Formation energy and volume per atom across a set of crystals of space group Pnma

Using VASP with PBE, I calculated the formation energy and volume per atom of 20 crystals of space group Pnma, as listed below. PBE usually gives volumes slightly larger than measured, and so densities slightly too low. The calculations did not establish that every crystal here can be made. Several are known only on paper.

```
crystal     formation energy (eV/atom)  volume per atom (Å³)
ScGaO3                          -2.625                  10.4
Li3PO4                          -2.435                  10.1
HfFeP                           -1.053                  13.6
HfNiAs                          -0.793                  15.2
ErCoSi                          -0.748                  16.3
HoNiSn                          -0.673                  20.2
Nd2SmCoSi2                      -0.602                  23.5
HfCrSi                          -0.589                  15.2
ScVSi                           -0.580                  16.6
PtGe                            -0.476                  16.9
SmCo2Si                         -0.440                  15.6
VCoAs                           -0.429                  12.9
Dy3MgNi3                        -0.400                  20.0
WP                              -0.382                  14.6
LaCdNi                          -0.343                  22.3
Cr3SiP                          -0.305                  12.2
Sr2InFeSi2                      -0.241                  24.3
SmCoCu4Sn                       -0.193                  15.7
LuMn5Sn                         -0.028                  15.1
FeRhC                            0.345                  10.1
```

There was no clear trend between the formation energy and the volume per atom in this set. Taking only the 4 crystals that contain phosphorus, I got a mean volume per atom of 12.6 Å³. The others gave a mean of 16.9 Å³.